Calculations with LDA in PySCF 2.15.1 gave the minimum direct gaps of 6 crystals of space group P-6m2 that contain oxygen, which are listed in the table. The crystal structures had been relaxed with r2SCAN before these calculations. Unlike the other columns, the mean atomic mass came directly from the formula of each crystal.

```json
[
  {"crystal": "Al2CuAgO4", "mean atomic mass (u)": 36.17, "minimum direct gap (eV)": 1.981},
  {"crystal": "LaScO3", "mean atomic mass (u)": 46.37, "minimum direct gap (eV)": 1.597},
  {"crystal": "Al2AgAuO4", "mean atomic mass (u)": 52.85, "minimum direct gap (eV)": 1.857},
  {"crystal": "LaYO3", "mean atomic mass (u)": 55.16, "minimum direct gap (eV)": 1.831},
  {"crystal": "LaLuO3", "mean atomic mass (u)": 72.38, "minimum direct gap (eV)": 1.778},
  {"crystal": "Cs6CuAgO2", "mean atomic mass (u)": 100.09, "minimum direct gap (eV)": 1.215}
]
```

The minimum direct gap was largest for Al2CuAgO4 and smallest for Cs6CuAgO2, with values of 1.981 eV and 1.215 eV. In most pairs of crystals, the one with the higher mean atomic mass had the smaller minimum direct gap. An example that did not follow was LaYO3 against LaScO3. The mean atomic mass was 55.16 u for LaYO3 and 46.37 u for LaScO3, yet the minimum direct gap of LaYO3 (1.831 eV) was larger than that of LaScO3 (1.597 eV).

These calculations did not show whether all of these crystals can be made, and some of them exist only on paper.